Crystals that contain lead: computed Debye temperature and shear modulus

The table lists Debye temperature and shear modulus for 6 crystals that contain lead, calculated at the RPBE level with SIESTA 5.4.2.

```
crystal,structure,elastic Debye temperature (K),shear modulus (GPa)
MgPb3,P-6m2,95.64,7
RbPb2PBr2,P-6m2,150.94,12
CdPb2Te3,P-3m1,162.12,18
CdPb2Se3,P-3m1,176.20,19
Ge2SnPb,P-4m2,197.20,22
CdPb2S3,P-3m1,211.02,23
```

Sorted by Debye temperature, the crystals stand in exactly the same order as sorted by shear modulus. Along CdPb2S3 211.02 K, CdPb2Se3 176.20 K, CdPb2Te3 162.12 K, where only one element changes down its group, the Debye temperature falls at each step.